The distance to the site's neighbours, change in volume per atom and maximum gap near the Fermi level were calculated for 12 aluminium-doped crystals that contain nitrogen. The method is PBE. The program is Quantum ESPRESSO 7.5.

| crystal | crystal structure | defect | mean distance to neighbours (Å) | change in volume (%) | max. gap near the Fermi level (eV) |
|---|---|---|---|---|---|
| Ga2InN3 | P3m1 | Al-doped, cell of 36 atoms | 1.898 | -2.5 | 0.6 |
| Sc2InN3 | P-3m1 | Al-doped, cell of 36 atoms | 2.160 | -1.9 | 0.5 |
| ScInN2 | P4/mmm | Al-doped, cell of 32 atoms | 2.209 | -1.4 | 0.6 |
| Ga3InN4 | P3m1 | Al-doped, cell of 32 atoms | 1.944 | -0.6 | 0.7 |
| ZnSiN2 | R3m | Al-doped, −1.6% biaxial strain in the (0001) plane, cell of 28 atoms | 1.798 | 0.3 | 1.0 |
| Ge3Sn3N8 | C2 | Al-doped, cell of 28 atoms | 1.886 | 0.5 | 0.4 |
| Y2Si3N4O3 | P-42_1m | Al-doped, cell of 48 atoms | 1.868 | 1.3 | 3.0 |
| Si5GeN8 | I-4 | Al-doped, cell of 28 atoms | 1.894 | 1.5 | 3.1 |
| Si3N4 | I-43d | Al-doped, cell of 28 atoms | 1.871 | 1.6 | 3.9 |
| Si3Ge3N8 | R-3m | Al-doped, cell of 28 atoms | 1.891 | 1.8 | 1.8 |
| Si2N2O | Cmc2_1 | Al-doped, cell of 30 atoms | 1.827 | 2.0 | 4.8 |
| B3PN2 | Cm | Al-doped, cell of 36 atoms | 1.768 | 4.1 | 0.8 |

Crystals with a larger change in volume per atom mostly have a smaller distance to the site's neighbours. Al-doped Si3Ge3N8 is an exception. Its change in volume per atom is larger than that of Al-doped ZnSiN2 (1.8 % against 0.3 %). But its distance to the site's neighbours is larger: 1.891 Å against 1.798 Å.